# On the gap between filled and empty levels and defect formation energy of point defects in crystals that contain aluminium

The table below lists the gap between filled and empty levels and defect formation energy of 11 point defects in crystals that contain aluminium. All values were calculated with PBE using VASP.

```
crystal      crystal structure                                                                 defect  gap between filled and empty levels (eV)  defect formation energy (eV)
AlIn2N3                 Cmc2_1                             N vacancy (next to 2 Al), cell of 23 atoms                                       0.0                           2.8
Al2In3As5                   Cm                                      Al interstitial, cell of 31 atoms                                       0.0                           2.8
Al3In2Sb4As                R3m                      Sb-on-Al antisite (site 1 of 3), cell of 30 atoms                                       0.0                           1.6
Al2Ga2InSb5                R3m                      In-on-Al antisite (site 1 of 2), cell of 30 atoms                                       0.0                           0.1
GaAlN2                      Cm                      Al-on-Ga antisite (site 1 of 3), cell of 48 atoms                                       2.8                          -1.9
Al2PN                     P3m1                                            N vacancy, cell of 35 atoms                                       0.0                           3.5
Ga3AlAs4                    Cm                      As-on-Ga antisite (site 1 of 3), cell of 32 atoms                                       0.0                           1.9
AlBN2                    P-4m2                                     Al-on-B antisite, cell of 32 atoms                                       3.1                          -1.1
Ga3AlN4                   P3m1                                       F interstitial, cell of 33 atoms                                       0.0                           0.7
Al2Os                   I4/mmm  Os vacancy, −1.6% biaxial strain in the (001) plane, cell of 26 atoms                                       0.0                           2.6
Y2ScAlN4                   R3m                              N vacancy (site 1 of 8), cell of 47 atoms                                       0.0                           3.3
```

As a rule, though not without exceptions, the crystals with the higher defect formation energies are those with the smaller gaps between filled and empty levels. The tendency does not hold for the Al-on-B antisite in AlBN2 and the Al-on-Ga antisite in GaAlN2. Here the Al-on-B antisite in AlBN2 has the higher defect formation energy (-1.1 eV, against -1.9 eV for the Al-on-Ga antisite in GaAlN2), but its gap between filled and empty levels, 3.1 eV, is larger than the 2.8 eV found for the Al-on-Ga antisite in GaAlN2. Of the crystals listed, 4 contain gallium. Their mean defect formation energy is 0.2 eV, against 2.2 eV for the others.

The defects are neutral, and their energies refer to atoms exchanged with the pure elements.